## Mean nearest-neighbour distance and lattice parameter c of crystals of space group Cmcm that contain platinum from calculation

In a series of LAMMPS calculations with EAM, the mean nearest-neighbour distance and lattice parameter c were determined for 6 crystals of space group Cmcm that contain platinum, and the table summarizes the outcome.

| crystal | mean nearest-neighbour distance (Å) | c (Å) |
|---|---|---|
| Fe2CoPt | 2.44 | 4.039 |
| FeNi6Pt | 2.47 | 5.022 |
| Cu3Ag3Pt | 2.63 | 3.912 |
| FePd6Pt | 2.69 | 5.449 |
| Pd2Pt | 2.73 | 3.882 |
| Au2Pt | 2.80 | 4.049 |

No evident connection between the mean nearest-neighbour distance and the lattice parameter c can be read from the table. The mean lattice parameter c amounts to 4.837 Å among the 3 crystals that contain iron and to 3.948 Å among the remaining ones. At the upper end of the lattice parameter c values stands FePd6Pt with 5.449 Å, and at the lower end stands Pd2Pt with 3.882 Å.